The maximum shift of a host atom and outward shift of the neighbours of point defects in crystals that contain cobalt

The table below lists the maximum shift of a host atom and outward shift of the neighbours of 8 point defects in crystals that contain cobalt, as calculated with MEAM in LAMMPS.

```
crystal,crystal structure,defect,max. shift of a host atom (Å),mean outward shift of neighbours (Å)
FeCo,CsCl type,"Fe vacancy, cell of 31 atoms",0.09,-0.087
Al9Co7,Pm-3m,"Co-on-Al antisite (next to 8 Al and 6 Co), cell of 32 atoms",0.09,-0.031
TiCo2,cubic Laves,"Co-on-Ti antisite, cell of 24 atoms",0.07,-0.011
MnCoNi6,P4/mmm,"Mn vacancy, cell of 31 atoms",0.03,-0.021
FeCoNi,P3m1,"Co-on-Fe antisite, cell of 27 atoms",0.03,-0.010
MnFeCo3Ni3,R-3m,"Fe-on-Co antisite, cell of 32 atoms",0.02,0.014
CoNi3,Cu3Au type,"Ni vacancy, cell of 31 atoms",0.01,0.007
Co2Cu,I4/mmm,"Cu-on-Co antisite, cell of 27 atoms",0.01,0.008
```

The outward shift of the neighbours and the maximum shift of a host atom generally moved in opposite directions: a larger outward shift of the neighbours mostly went with a smaller maximum shift of a host atom. One exception was the Fe-on-Co antisite in MnFeCo3Ni3, whose outward shift of the neighbours of 0.014 Å was larger than the 0.007 Å of the Ni vacancy in CoNi3, while its maximum shift of a host atom, 0.02 Å, was larger than that of the Ni vacancy in CoNi3, 0.01 Å. Splitting the table gave a mean outward shift of the neighbours of −0.003 Å for the 4 crystals that contain nickel and of −0.030 Å for the others. Of the crystals in the table, the Fe-on-Co antisite in MnFeCo3Ni3 had the largest outward shift of the neighbours, at 0.014 Å, and the Fe vacancy in FeCo the smallest, at −0.087 Å.